A table of crystals that contain sulfur with effective hole mass and minimum direct gap

We ran PBEsol in PySCF 2.15.1 on 6 crystals that contain sulfur. What came out is the effective hole mass and minimum direct gap you see in the table. Before these runs, the structures had already been relaxed, using r2SCAN. One column doesn't come from the calculations: the mean atomic mass. You get that from the formula.

| crystal | hole mass (mₑ) | minimum direct gap (eV) | mean atomic mass (u) |
|---|---|---|---|
| KIrS2 (P-3m1) | 0.90 | 1.3 | 73.86 |
| LiIrS2 (P-3m1) | 0.72 | 1.2 | 65.82 |
| KNbS3 (R3m) | 0.64 | 1.3 | 45.64 |
| ZnPbSeS (P3m1) | 0.60 | 1.1 | 95.90 |
| ZnCdSeS (P3m1) | 0.27 | 0.6 | 72.21 |
| LiSbS2 (P3m1) | 0.15 | 0.9 | 48.21 |

Now compare the minimum direct gap with the effective hole mass. A larger minimum direct gap mostly comes with a larger effective hole mass. Here's an exception. The minimum direct gap of KNbS3, 1.3 eV, is larger than the 1.2 eV of LiIrS2. Even so, the effective hole mass of KNbS3 is smaller: 0.64 mₑ, where LiIrS2 has 0.72 mₑ.